### The defect formation energy and maximum gap near the Fermi level of point defects in crystals that contain phosphorus

In this section we turn to 13 point defects in crystals that contain phosphorus, whose defect formation energy and maximum gap near the Fermi level were calculated with PBEsol using Quantum ESPRESSO and are set out in the table below.

```
crystal      crystal structure                                                                  defect  defect formation energy (eV)  max. gap near the Fermi level (eV)
Ga2AsP                     R3m                              Ga vacancy (next to 4 P), cell of 31 atoms                           3.9                                 0.8
CaZn2P2                   C2/m  P vacancy, +1.5% biaxial strain in the (10-10) plane, cell of 29 atoms                           3.0                                 0.5
Al6SbAsP4                   Cm                        P-on-Al antisite (site 2 of 6), cell of 36 atoms                           2.7                                 0.5
AlGa2P3                   P3m1                                       Ga interstitial, cell of 37 atoms                           2.6                                 1.1
Al2SbP                     R3m               P-on-Al antisite (next to 3 P and 1 Sb), cell of 28 atoms                           2.3                                 0.4
Na3AlP2                   Ibam                                       Na interstitial, cell of 25 atoms                           1.0                                 1.3
Al2Ga4As3P3                 Pm                       Ga-on-Al antisite (site 2 of 2), cell of 24 atoms                           0.3                                 1.1
AlGa2As2P                I-4m2                                      As-on-P antisite, cell of 30 atoms                           0.2                                 1.2
AlGa5As4P2                  Pm                        P-on-As antisite (site 3 of 4), cell of 24 atoms                          -0.2                                 1.0
Al5As2P3                   R3m                        P-on-As antisite (site 2 of 2), cell of 30 atoms                          -0.3                                 1.3
LiZnPS4                    I-4                                       Li interstitial, cell of 36 atoms                          -0.3                                 2.4
AlGa3P4                   Pmm2                       Al-on-Ga antisite (site 2 of 2), cell of 32 atoms                          -0.3                                 1.5
GaAlP2                   P-4m2                                     Al-on-Ga antisite, cell of 32 atoms                          -0.3                                 1.5
```

The maximum gap near the Fermi level and the defect formation energy tend to run in opposite directions: where the maximum gap near the Fermi level is larger, the defect formation energy is mostly lower. Compare the Ga vacancy in Ga2AsP and the P-on-Al antisite in Al2SbP. Although the maximum gap near the Fermi level of the Ga vacancy in Ga2AsP is larger (0.8 eV against 0.4 eV), its defect formation energy (3.9 eV) is higher than the 2.3 eV of the P-on-Al antisite in Al2SbP. The maximum gaps near the Fermi level range from 0.4 eV for the P-on-Al antisite in Al2SbP up to 2.4 eV for the Li interstitial in LiZnPS4.

Only neutral defects are treated, and each energy is for atoms exchanged with the pure elements.